In this section I turn to 14 films with (110) faces. Their band gap and electron affinity, as listed below, come from calculations with PBE that I carried out in SIESTA 5.4.2.

```
crystal,crystal structure,film,band gap (eV),electron affinity (eV)
LiSi2N3(110),Cmc2_1,9.2 Å,3.640,1.808
ScN(110),rock salt,9.6 Å,0.457,2.558
Sc2Si2O7(110),C2/m,15.4 Å,3.919,3.127
SiSn(110),zinc blende,"8.5 Å, H-capped",1.202,3.394
SiGe(110),zinc blende,"15.8 Å, H-capped",0.995,3.414
ZnTe(110),zinc blende,10.9 Å,1.704,3.541
HfSiO4(110),I4_1/amd,7.0 Å,4.198,3.547
GeSn(110),zinc blende,"6.6 Å, H-capped",1.001,3.623
Si(110),diamond,"11.6 Å, H-capped",1.027,3.699
GaAs(110),zinc blende,10.2 Å,0.937,3.896
GaP(110),zinc blende,7.8 Å,1.294,3.931
K2AgF3(110),–,"11 Å, Ag at the surface",2.085,4.037
ZnSe2(110),Pa-3,6.7 Å,0.800,4.260
SiO2(110),I-4,6.3 Å,3.535,4.666
```

I have looked for a pattern linking band gap and electron affinity in these data and found none that is clear. Of the crystals in the table, SiO2(110) has the largest electron affinity, 4.666 eV, and LiSi2N3(110) the smallest, 1.808 eV.